Calculated ionisation energy, electron affinity, mean nearest-neighbour distance and minimum direct gap for films that contain silicon

The following table gives calculated values of ionisation energy, electron affinity, mean nearest-neighbour distance and minimum direct gap for 8 films that contain silicon. All calculations used r2SCAN and were run in the unnamed plane-wave code.

```
crystal            crystal structure    film  ionisation energy (eV)  electron affinity (eV)  mean nearest-neighbour distance (Å)  minimum direct gap (eV)
SiGeSnN4(010)                 P2_1/m   6.3 Å                     6.1                     5.1                                 1.76                      1.0
Si4GeC(110)                      P-1  13.8 Å                     5.0                     4.8                                 2.01                      0.3
Si3Ge2SnC2(11-20)               P3m1   9.0 Å                     4.9                     4.7                                 2.08                      0.3
SnGeSiC(11-20)                   R3m   7.5 Å                     4.7                     4.4                                 2.04                      0.4
Si3As3N(0001)                 P6_3/m   5.7 Å                     5.6                     4.4                                 2.06                      1.3
MgSiP2(110)                    I-42d  12.2 Å                     5.6                     4.2                                 2.29                      1.4
Ag2SiSe3(100)                 Cmc2_1  18.0 Å                     5.6                     4.2                                 2.38                      1.4
Cu2SiS3(100)                  Cmc2_1  10.8 Å                     5.3                     3.4                                 2.16                      2.1
```

The mean nearest-neighbour distance and the electron affinity tend to run in opposite directions: where the mean nearest-neighbour distance is larger, the electron affinity is usually smaller. Compare Si3Ge2SnC2(11-20) and SnGeSiC(11-20): the mean nearest-neighbour distance is 2.08 Å for Si3Ge2SnC2(11-20) and 2.04 Å for SnGeSiC(11-20), so Si3Ge2SnC2(11-20) has the larger mean nearest-neighbour distance. Its electron affinity, however, is larger: 4.7 eV against 4.4 eV. The mean nearest-neighbour distance ranges from 1.76 Å for SiGeSnN4(010) to 2.38 Å for Ag2SiSe3(100).